## Results for films that contain nitrogen: electron affinity, band gap and ionisation energy

For each of 8 films that contain nitrogen, we calculated the electron affinity, band gap and ionisation energy with vdW-DF-cx, using SIESTA 5.4.2, and the results are collected in the table below. Keep in mind that a different method, r2SCAN, was used to relax the crystal structures before these calculations were done.

```json
[
  {"crystal": "Sc4AlGaN6(010)", "crystal structure": "C2/m", "film": "13.8 Å", "electron affinity (eV)": 2.409, "band gap (eV)": 0.6, "ionisation energy (eV)": 3.057},
  {"crystal": "Sc4AlN5(010)", "crystal structure": "Immm", "film": "8.9 Å", "electron affinity (eV)": 3.240, "band gap (eV)": 0.3, "ionisation energy (eV)": 3.586},
  {"crystal": "ScAl3N4(11-20)", "crystal structure": "P3m1", "film": "8.0 Å", "electron affinity (eV)": 2.318, "band gap (eV)": 2.5, "ionisation energy (eV)": 4.861},
  {"crystal": "GaBN2(11-20)", "crystal structure": "P3m1", "film": "5.7 Å", "electron affinity (eV)": 3.221, "band gap (eV)": 2.0, "ionisation energy (eV)": 5.197},
  {"crystal": "Al3InN4(010)", "crystal structure": "Cm", "film": "8.0 Å", "electron affinity (eV)": 3.759, "band gap (eV)": 1.6, "ionisation energy (eV)": 5.380},
  {"crystal": "AlN(10-10)", "crystal structure": "wurtzite", "film": "13.5 Å", "electron affinity (eV)": 2.895, "band gap (eV)": 2.8, "ionisation energy (eV)": 5.682},
  {"crystal": "B3P2N(100)", "crystal structure": "Imm2", "film": "9.0 Å", "electron affinity (eV)": 4.637, "band gap (eV)": 1.1, "ionisation energy (eV)": 5.704},
  {"crystal": "GeSn2N4(010)", "crystal structure": "P2_1/m", "film": "6.6 Å", "electron affinity (eV)": 5.294, "band gap (eV)": 0.4, "ionisation energy (eV)": 5.716}
]
```

- Crystals with a higher ionisation energy tend to have a larger electron affinity as well, although the trend is not strict.
- Look at AlN(10-10) and Sc4AlN5(010) to see that the rule is not strict: AlN(10-10) has a higher ionisation energy (5.682 eV against 3.586 eV), but a smaller electron affinity (2.895 eV against 3.240 eV).
- AlN(10-10) and B3P2N(100) have nearly the same ionisation energy, 5.682 eV and 5.704 eV, but clearly different values of electron affinity: 2.895 eV and 4.637 eV.